### Point defects in crystals that contain vanadium: change in volume per atom and distance to the site's neighbours

For 14 point defects in crystals that contain vanadium, the table gives the change in volume per atom and distance to the site's neighbours as calculated with PBE in the unnamed plane-wave code.

| crystal | crystal structure | defect | change in volume (%) | mean distance to neighbours (Å) |
|---|---|---|---|---|
| VW2N3 | Amm2 | 25% Sn | 5.0 | 2.27 |
| VMnB2O6 | R-3 | Sb-doped, cell of 40 atoms | 4.0 | 2.02 |
| VCr2AlO6 | R3 | Sn-doped, cell of 40 atoms | 3.1 | 2.08 |
| V5SiB2 | I4/mcm | Hf-doped, cell of 32 atoms | 2.4 | 2.38 |
| VAl3 | I4/mmm | In-doped, cell of 36 atoms | 1.5 | 2.82 |
| NbV2C3 | P-3m1 | 12.5% W | 1.5 | 2.14 |
| TaV4Cr | F-43m | Zr-doped, cell of 24 atoms | 1.2 | 2.97 |
| TaVO5 | P2_1/m | 5% N | 0.1 | 1.65 |
| V2W5N7 | Amm2 | 7.14% C | 0.1 | 2.18 |
| VSn2 | Fddd | 12.5% Sb | -0.3 | 3.28 |
| Nb3VC2 | P3m1 | 12.5% N | -0.3 | 2.18 |
| ScNb2VB4 | Amm2 | Cr-doped, cell of 32 atoms | -0.5 | 2.33 |
| NbVW2 | P2/m | 12.5% Re | -0.6 | 2.73 |
| Ta2VN3 | P3 | 8.33% Ti | -0.7 | 2.15 |

The change in volume per atom and the distance to the site's neighbours show no clear relation in this table.